Calculated values of maximum zone-centre phonon frequency without LO shift and mean nearest-neighbour distance for 10 crystals that contain niobium follow. Method: r2SCAN, program: unnamed code.

| crystal | structure | max. phonon at Γ, no LO shift (cm⁻¹) | mean nearest-neighbour distance (Å) |
|---|---|---|---|
| Nb2RuMo | P4/mmm | 266.27 | 2.76 |
| NbMo3 | Immm | 267.65 | 2.74 |
| TaNbRu2 | P4/mmm | 209.39 | 2.71 |
| TaNbGe | P3m1 | 279.21 | 2.62 |
| HfNb2VN4 | P-6m2 | 661.44 | 2.17 |
| NbB | Cmcm | 604.34 | 2.15 |
| NbVC | P3m1 | 633.21 | 2.09 |
| CsKNb2O6 | R3m | 857.35 | 2.06 |
| NbO2 | P4_2/mnm | 648.63 | 2.01 |
| KLiNb2O6 | R3m | 927.53 | 1.95 |

A higher maximum zone-centre phonon frequency without LO shift tends to go with a smaller mean nearest-neighbour distance in this set. The trend breaks for HfNb2VN4 and NbVC. Although the maximum zone-centre phonon frequency without LO shift of HfNb2VN4 is higher, at 661.44 cm⁻¹ against 633.21 cm⁻¹, its mean nearest-neighbour distance of 2.17 Å is larger than the 2.09 Å of NbVC. For the remaining entries the mean maximum zone-centre phonon frequency without LO shift is 417.36 cm⁻¹, against 811.17 cm⁻¹ for the 3 that contain oxygen. KLiNb2O6 has the highest maximum zone-centre phonon frequency without LO shift in the table, 927.53 cm⁻¹, and TaNbRu2 the lowest, 209.39 cm⁻¹.